Mean nearest-neighbour distance, longitudinal speed of sound and shear modulus in crystals of space group Pmm2

For 11 crystals of space group Pmm2, the mean nearest-neighbour distance, longitudinal speed of sound and shear modulus given below were obtained from MACE-MPA-0 calculations performed in MACE. Not all of these crystals are necessarily accessible. Calculations of this kind do not decide the question, and some crystals exist only on paper.

\begin{tabular}{lrrr}
\hline
crystal & mean nearest-neighbour distance (Å) & longitudinal speed of sound (km/s) & shear modulus (GPa) \\
\hline
InCuAgAu & 2.84 & 3.1 & 19.49 \\
AlGa3Bi3As & 2.68 & 3.2 & 16.90 \\
TiTaCo5Ru & 2.56 & 5.7 & 91.32 \\
Ti7CoCu8 & 2.55 & 5.5 & 49.22 \\
NiCu2Pt & 2.55 & 4.5 & 62.90 \\
Zn3CdTe2SeS & 2.53 & 3.8 & 19.86 \\
TaZn2SbAs4 & 2.52 & 3.7 & 13.70 \\
Co6NiRh & 2.47 & 6.0 & 94.10 \\
Ni4BiAs3 & 2.46 & 4.4 & 39.07 \\
BaCaHf2O6 & 2.17 & 5.8 & 72.28 \\
SrHf2SnO6 & 2.12 & 5.5 & 65.23 \\
\hline
\end{tabular}

The lowest longitudinal speed of sound in the table is that of InCuAgAu (3.1 km/s), and the highest longitudinal speed of sound is that of Co6NiRh (6.0 km/s). The data show a tendency for the shear modulus to be higher in crystals whose longitudinal speed of sound is higher. The tendency does not hold for TaZn2SbAs4 relative to InCuAgAu: with 3.7 km/s against 3.1 km/s, TaZn2SbAs4 has the higher longitudinal speed of sound, but its shear modulus of 13.70 GPa is lower than that of InCuAgAu, 19.49 GPa.